## Crystals of space group C2/m: density and volume per atom

The 8 crystals of space group C2/m in the table are listed with their density and volume per atom. These were obtained from calculations with PBE in Quantum ESPRESSO. Mean atomic masses are obtained from the formulas, independently of any calculation.

| crystal | mean atomic mass (u) | density (g/cm³) | volume per atom (Å³) |
|---|---|---|---|
| Rh4Ru3 | 102.12 | 12.162 | 13.94 |
| TaAsP | 95.62 | 9.188 | 17.28 |
| Pb6Te5Se | 163.35 | 7.889 | 34.38 |
| TaAl4 | 57.78 | 5.659 | 16.95 |
| Ta2Se5 | 108.11 | 5.051 | 35.54 |
| Co3NiSi8 | 38.35 | 4.937 | 12.90 |
| YSc4N5 | 33.88 | 4.629 | 12.15 |
| NaLiCO3 | 14.99 | 2.165 | 11.49 |

In the table, Ta2Se5 has the largest volume per atom, at 35.54 Å³, and NaLiCO3 has the smallest volume per atom, at 11.49 Å³. The volume per atom and the mean atomic mass tend to rise together. Compare TaAsP with Rh4Ru3: the volume per atom is 17.28 Å³ and 13.94 Å³, so TaAsP has the larger volume per atom. The mean atomic mass of TaAsP (95.62 u) is nevertheless lower than that of Rh4Ru3 (102.12 u).